Each row of the table is one of 13 films that contain cobalt, and the columns give the work function and maximum atomic spin moment. These numbers were not measured but calculated, with WC in SIESTA. These calculations did not relax the structures themselves. The structures had already been relaxed with PBEsol.

| crystal | crystal structure | film | work function (eV) | max. spin moment of an atom (μB) |
|---|---|---|---|---|
| FeCoNi(100) | I4mm | 3.7 Å | 3.94 | 3.0 |
| SrCo2P2(101) | I4/mmm | 3.5 Å | 4.27 | 0.7 |
| FeCo2Ni(100) | I-4m2 | 3.5 Å | 4.34 | 3.0 |
| Co3Cu2Si4(110) | – | 11 Å, Cu at the surface | 4.42 | 0.5 |
| CoNi(110) | P4/mmm | 6.9 Å | 4.57 | 1.9 |
| Fe5Co4Ni(110) | P4/mmm | 5.9 Å | 4.67 | 3.0 |
| CoNi3B2(110) | Fmm2 | 7.2 Å | 4.67 | 1.1 |
| AlCoCu(110) | I4mm | 6.0 Å | 4.68 | 1.0 |
| GaCo3(0001) | P6_3/mmc | 6.1 Å | 4.75 | 1.6 |
| CoRh(10-10) | NiAs type | 9.1 Å | 4.79 | 1.9 |
| Co3Mo(0001) | P6_3/mmc | 8.1 Å | 4.87 | 0.6 |
| Mn2Co3Ni3(111) | – | 8 Å, Co at the surface | 4.93 | 3.4 |
| CoCu(001) | P2/m | 6.1 Å | 5.00 | 1.7 |

The work function and the maximum atomic spin moment show no clear connection in these results. On average, the maximum atomic spin moment is 3.0 μB for the 3 crystals that contain iron and 1.4 μB for all the others. The maximum atomic spin moment spans a range from 0.5 μB for Co3Cu2Si4(110) up to 3.4 μB for Mn2Co3Ni3(111). These are the smallest and largest values in the table.